### Computed values of mean nearest-neighbour distance, bulk modulus and elastic constant C13 for crystals of space group P-4m2 that contain tin

For 8 crystals of space group P-4m2 that contain tin, the table gives the mean nearest-neighbour distance, bulk modulus and elastic constant C13 as calculated with PBEsol in Quantum ESPRESSO 7.5.

```
crystal  mean nearest-neighbour distance (Å)  bulk modulus (GPa)  C13 (GPa)
GeSnPb2                                2.795                  38      30.98
Ge2SnPb                                2.681                  46      35.47
Si2GeSn                                2.468                  70      47.50
SiGeSn2                                2.616                  56      39.74
Ge3Sn                                  2.524                  59      41.28
Si3Sn                                  2.431                  76      53.08
HfSnC2                                 2.170                 144     113.97
Si7Sn                                  2.389                  85      57.35
```

No crystal here exceeds GeSnPb2 in mean nearest-neighbour distance, and none falls below HfSnC2. Ranking the crystals by mean nearest-neighbour distance gives the ranking by elastic constant C13 turned upside down, with no exception.